# Maximum atomic spin moment, band gap on the k-point mesh and formation energy of crystals of space group P2_1/c that contain oxygen

VASP 6.6.1 was used to calculate maximum atomic spin moment, band gap on the k-point mesh and formation energy at the PBE+U level for 9 crystals of space group P2_1/c that contain oxygen, and the table reports the values obtained. Zero stands for any gap under 0.1 eV. The column for mean atomic mass is derived from the composition alone.

| crystal | mean atomic mass (u) | max. spin moment of an atom (μB) | gap on the k-point mesh (eV) | formation energy (eV/atom) |
|---|---|---|---|---|
| NaTlNiO2 | 63.61 | 1.75 | 1.44 | -1.06 |
| Ni3SeO6 | 35.10 | 1.78 | 1.49 | -1.12 |
| K4Na2Mn2O7 | 28.28 | 2.87 | 1.39 | -1.74 |
| Li3CoAs2O8 | 25.54 | 1.96 | 1.10 | -1.90 |
| Ca2CoOsO6 | 42.53 | 2.63 | 0.00 | -2.29 |
| Sc2Mn2Fe2O9 | 30.36 | 4.24 | 1.46 | -2.36 |
| Cr3P2O8 | 26.61 | 3.77 | 2.50 | -2.48 |
| La2CoRuO6 | 53.38 | 2.63 | 0.00 | -2.68 |
| Sc2MnNiO6 | 29.95 | 3.13 | 1.90 | -2.77 |

In general, where the maximum atomic spin moment is larger, the formation energy is lower. Compare Sc2Mn2Fe2O9 (maximum atomic spin moment 4.24 μB, formation energy -2.36 eV/atom) with La2CoRuO6 (maximum atomic spin moment 2.63 μB, formation energy -2.68 eV/atom). Here the crystal with the larger maximum atomic spin moment has the higher formation energy. Averaged over the 3 crystals that contain nickel, the formation energy is -1.65 eV/atom. Averaged over the rest, it is -2.24 eV/atom.